# Computed band gap and mean nearest-neighbour distance of selected crystals that contain phosphorus

Quantum ESPRESSO 7.5 calculations at the PBEsol level gave the band gap and mean nearest-neighbour distance of 10 crystals that contain phosphorus shown in the table. It is known that PBEsol usually gives band gaps below the measured ones.

```
crystal	structure	band gap (eV)	mean nearest-neighbour distance (Å)
NaAsPI	P4mm	0.70	2.59
ZrP2	Pnma	0.00	2.58
NbP2	P6/mmm	0.00	2.52
TaNbP2	Pmm2	0.00	2.52
Al3InSbP3	Pmm2	0.84	2.44
Ga6Cu2AsP3Te4	Fmm2	0.22	2.44
Al3InAs2P2	P3m1	0.81	2.44
Ga3InAs3P	Pm	0.32	2.43
In4PN3	Pm	0.00	2.20
FePO4	Cmcm	0.00	1.60
```

The mean band gap is 0.51 eV for the 4 crystals that contain arsenic and 0.14 eV for all other crystals in the table. The values show no clear connection between band gap and mean nearest-neighbour distance.